# Calculated maximum gap near the Fermi level and maximum atomic spin moment of point defects in crystals that contain aluminium

For 19 point defects in crystals that contain aluminium, the maximum gap near the Fermi level and maximum atomic spin moment were computed with PBEsol in the unnamed code, and the results appear in the table.

```
crystal     crystal structure                                                                      defect  max. gap near the Fermi level (eV)  max. spin moment of an atom (μB)
MnZnAl4Te8                 C2                                           Al interstitial, cell of 29 atoms                                0.27                               3.9
InAlN2                     Cm                                                   C-doped, cell of 36 atoms                                0.61                               0.3
AlIn3Se4                    –                                           Sn-doped, sheet, cell of 24 atoms                                0.78                               0.1
AlPO4                     I-4  Cu interstitial, −1.5% biaxial strain in the (001) plane, cell of 49 atoms                                1.20                               0.2
AlGaInP3                   C2                                  In vacancy (site 2 of 2), cell of 35 atoms                                1.32                               0.2
ScAlN2                   P3m1                                            N interstitial, cell of 37 atoms                                1.45                               0.2
AlInO3                    R32                                                   N-doped, cell of 40 atoms                                1.48                               0.5
ScAl2N3                P6_3mc                                           Sc interstitial, cell of 49 atoms                                1.61                               0.2
AlGa2N3                  Imm2                                                Ga vacancy, cell of 29 atoms                                1.82                               0.4
LaAlO3                   R-3c                                                                    7.14% Ru                                1.95                               0.6
YAlO3                     R32                                                  Sn-doped, cell of 40 atoms                                2.15                               0.1
NaLiAl2Se4             C222_1                                            F interstitial, cell of 33 atoms                                2.34                               0.2
GaAlN2                    R3m                         N vacancy (next to 3 Al and 1 Ga), cell of 27 atoms                                2.52                               0.1
Al2GaInO6                  R3                                  Al vacancy (site 2 of 2), cell of 39 atoms                                2.67                               0.3
ZnAl2O4                spinel                                                  Ag-doped, cell of 56 atoms                                3.13                               0.4
AlN                  wurtzite                                 middle pair of Na dopants, cell of 48 atoms                                3.22                               0.3
Al4SnO8                  C2/m                                  Al vacancy (4-fold site), cell of 25 atoms                                3.26                               0.5
Ba2TaAlO6               Fm-3m                                                Ta vacancy, cell of 39 atoms                                3.54                               0.4
K2NaAlF6                Fm-3m                                                  Zn-doped, cell of 40 atoms                                6.40                               0.3
```

No crystal in the table exceeded the maximum gap near the Fermi level of Zn-doped K2NaAlF6, which came to 6.40 eV, and none fell below the 0.27 eV of the Al interstitial in MnZnAl4Te8. Knowing the maximum gap near the Fermi level of a crystal here said little about its maximum atomic spin moment.